**Crystals that contain phosphorus: transverse speed of sound, Poisson's ratio and mean nearest-neighbour distance**

For 8 crystals that contain phosphorus, transverse speed of sound, Poisson's ratio and mean nearest-neighbour distance were calculated with UPET 0.3.1 at the PET-OMat-S level, and the results are collected below.

```
crystal       structure  transverse speed of sound (km/s)  Poisson's ratio  mean nearest-neighbour distance (Å)
In2CdSnAsP3          Cm                               2.5           0.2667                                 2.58
AlGaInP3           P3m1                               3.3           0.2618                                 2.42
Li3PO4            I-42m                               4.2           0.2544                                 1.72
TaNb3PN3             Pm                               4.2           0.2528                                 2.29
AlGa2Sb2P          P3m1                               2.6           0.2493                                 2.54
AlGa3Sb3P           R3m                               2.5           0.2469                                 2.54
Ga3BP4            P-43m                               3.9           0.2319                                 2.17
GaBP2        I2_12_12_1                               4.6           0.2051                                 2.10
```

As a rule, a larger mean nearest-neighbour distance goes along with a lower transverse speed of sound in this table. For TaNb3PN3 and Ga3BP4, things go the other way: TaNb3PN3 leads in mean nearest-neighbour distance with 2.29 Å against 2.17 Å, but its transverse speed of sound is higher, at 4.2 km/s compared with 3.9 km/s. On average, the transverse speed of sound comes to 2.8 km/s for the 3 crystals that contain aluminium, against 3.9 km/s for the rest. Whether each of these crystals can actually be made is not shown by such calculations. Some of them exist only on paper.